# Table of minimum direct gap and median optical transition energy for crystals that contain aluminium

Here are 7 crystals that contain aluminium. The columns show minimum direct gap and median optical transition energy. These are calculated values. The method is r2SCAN, and the program is VASP. The mean atomic mass is not a calculated result. It follows from the formula.

| crystal | structure | minimum direct gap (eV) | median optical transition energy (eV) | mean atomic mass (u) |
|---|---|---|---|---|
| Al2Te3 | I4_1md | 2.33 | 5.1 | 87.35 |
| AlCuS2 | P6_3/mmc | 1.98 | 6.4 | 38.66 |
| TaAlSn2O6 | Fm-3m | 2.24 | 5.7 | 54.13 |
| YAlO3 | cubic perovskite | 4.04 | 9.1 | 32.78 |
| AlGa2Ag3S6 | P31c | 1.68 | 5.3 | 56.87 |
| Al4C3 | R-3m | 2.38 | 6.3 | 20.57 |
| LaAlO3 | R-3c | 4.46 | 9.6 | 42.78 |

LaAlO3 has the highest median optical transition energy in the table, at 9.6 eV. Al2Te3 has the lowest, at 5.1 eV. A higher mean atomic mass mostly goes with a lower median optical transition energy. The link is not strict. Not every pair fits. LaAlO3 has the higher mean atomic mass, 42.78 u compared with 20.57 u for Al4C3. Its median optical transition energy, 9.6 eV, is higher than the 6.3 eV of Al4C3. 3 of the crystals contain oxygen. Their mean median optical transition energy is 8.1 eV. For the others it is 5.8 eV.